This table gathers lattice parameter c and band gap for 9 crystals of space group Pmn2_1 that contain silver. All of them came from r2SCAN calculations run in GPAW.

| crystal | c (Å) | band gap (eV) |
|---|---|---|
| Mg2GaAgSe4 | 6.83 | 2.064 |
| Ag2SiSn | 6.67 | 0.000 |
| GaCd2AgS4 | 6.64 | 1.549 |
| CuAg2Pb | 5.98 | 0.000 |
| CdAg2GeS4 | 6.66 | 1.042 |
| GaAgHg2S4 | 6.70 | 0.646 |
| CuAg2Sn | 5.97 | 0.000 |
| InCuAg2 | 5.83 | 0.000 |
| CuAg2Sb | 5.99 | 0.000 |

Broadly, the crystals with the larger lattice parameters c were also those with the larger band gaps. A counterexample came from Ag2SiSn and GaCd2AgS4: with 6.67 Å the lattice parameter c of Ag2SiSn was larger than the 6.64 Å of GaCd2AgS4, but its band gap of 0.000 eV was smaller than 1.549 eV. No crystal in the table exceeded the lattice parameter c of Mg2GaAgSe4, which came to 6.83 Å, and none fell below the 5.83 Å of InCuAg2. Among the 4 crystals that contain copper, the lattice parameter c averaged 5.94 Å, against 6.70 Å among the rest. The lattice parameter c hardly separated Ag2SiSn from CdAg2GeS4 (6.67 Å against 6.66 Å). The band gap did, at 0.000 eV against 1.042 eV. Not all of these crystals were necessarily makeable, and calculations like these could not tell. Some existed only on paper.